We have now calculated the ionisation energy, electron affinity and minimum direct gap for 8 films that contain aluminium, using HSE06@PBE in GPAW 26.7.0, and the results are collected in the table. For the geometry, we relied on structures relaxed earlier with PBE.

```
crystal            crystal structure                    film  ionisation energy (eV)  electron affinity (eV)  minimum direct gap (eV)
Al4GeO8(001)                    C2/m                   7.6 Å                   7.929                     4.5                    3.406
AlGaO3(0001)                       –  9 Å, Ga at the surface                   7.884                     2.7                    5.237
AlN(0001)                   P6_3/mmc                   8.4 Å                   6.285                     1.8                    4.767
AlB2N3(010)                       Cm                   6.6 Å                   5.898                     2.5                    3.427
Al4SbAs3(010)                     Cm                   4.1 Å                   5.875                     3.4                    2.601
Al2AsP(11-20)                    R3m                   6.0 Å                   5.872                     4.9                    1.014
Al2Ga4Sb4AsP(010)                  –   9 Å, P at the surface                   5.002                     3.7                    1.252
YAl3N4(100)                     C2/m                   9.9 Å                   4.644                     2.3                    2.395
```

Of the crystals in the table, Al4GeO8(001) has the highest ionisation energy, at 7.929 eV, and YAl3N4(100) the lowest, at 4.644 eV. As a rough rule here, the higher the ionisation energy, the larger the minimum direct gap. The trend does not hold for Al4GeO8(001) compared with AlN(0001). With 7.929 eV against 6.285 eV, Al4GeO8(001) has the higher ionisation energy, but its minimum direct gap of 3.406 eV is smaller than that of AlN(0001), which is 4.767 eV. The ionisation energy barely separates Al4GeO8(001) from AlGaO3(0001), at 7.929 eV and 7.884 eV, while the minimum direct gap does, at 3.406 eV and 5.237 eV.